**Crystals of space group P3m1: mean nearest-neighbour distance, formation energy and density**

This table covers 9 crystals of space group P3m1. It shows mean nearest-neighbour distance, formation energy and density. These were computed with PBE+D3(BJ), using VASP.

\begin{tabular}{lrrr}
\hline
crystal & mean nearest-neighbour distance (Å) & formation energy (eV/atom) & density (g/cm³) \\
\hline
BaGeAs2 & 2.581 & -0.068 & 4.5 \\
Zn2TeS & 2.411 & -0.543 & 5.1 \\
As2PI & 2.655 & 0.000 & 5.6 \\
HfTaSnS6 & 2.524 & -1.089 & 5.9 \\
TaWSn2S8 & 2.517 & -0.571 & 6.0 \\
ZnPbSeS & 2.553 & -0.484 & 6.3 \\
Bi4Sb2Te5Se & 3.053 & -0.203 & 7.8 \\
ZrPt3Se4S4 & 2.489 & -0.680 & 7.9 \\
WTeSe & 2.619 & -0.283 & 9.7 \\
\hline
\end{tabular}

- The formation energy ranges from -1.089 eV/atom for HfTaSnS6 to 0.000 eV/atom for As2PI.
- Compare formation energy and mean nearest-neighbour distance. In most cases, the crystal with the higher formation energy also has the larger mean nearest-neighbour distance.
- The tendency does not hold for Zn2TeS and HfTaSnS6. The formation energy is -0.543 eV/atom for Zn2TeS and -1.089 eV/atom for HfTaSnS6. The mean nearest-neighbour distance is 2.411 Å for Zn2TeS and 2.524 Å for HfTaSnS6, so smaller for Zn2TeS.

These calculations do not show whether all of these crystals can be made. Some exist only on paper.